**Table of distance to the site's neighbours and change in volume per atom: point defects in crystals that contain platinum**

For 7 point defects in crystals that contain platinum, the distance to the site's neighbours and change in volume per atom were calculated with LAK, using VASP. The values are collected below.

```json
[
  {"crystal": "YPtBi", "crystal structure": "half-Heusler", "defect": "Ag-doped, cell of 24 atoms", "mean distance to neighbours (Å)": 3.03, "change in volume (%)": 1.8},
  {"crystal": "Ti2PtIrSi4", "crystal structure": "Pm", "defect": "25% Hf, +1.5% biaxial strain in the (100) plane", "mean distance to neighbours (Å)": 2.86, "change in volume (%)": 1.7},
  {"crystal": "MnPtSb", "crystal structure": "half-Heusler", "defect": "Sn-doped, cell of 24 atoms", "mean distance to neighbours (Å)": 2.74, "change in volume (%)": -0.1},
  {"crystal": "PtIr", "crystal structure": "Pmmn", "defect": "Au-doped, cell of 32 atoms", "mean distance to neighbours (Å)": 2.83, "change in volume (%)": 0.6},
  {"crystal": "BaPt5", "crystal structure": "P6/mmm", "defect": "10% Zn", "mean distance to neighbours (Å)": 2.68, "change in volume (%)": -0.6},
  {"crystal": "Pt", "crystal structure": "fcc", "defect": "Au-doped, cell of 27 atoms", "mean distance to neighbours (Å)": 2.85, "change in volume (%)": 0.7},
  {"crystal": "Na2PtH6", "crystal structure": "Fm-3m", "defect": "Li-doped, cell of 36 atoms", "mean distance to neighbours (Å)": 2.49, "change in volume (%)": -3.9}
]
```

Of the crystals in the table, Ag-doped YPtBi has the largest distance to the site's neighbours, 3.03 Å, and Li-doped Na2PtH6 the smallest, 2.49 Å. Sorted by change in volume per atom, the crystals stand in exactly the same order as sorted by distance to the site's neighbours, without exception.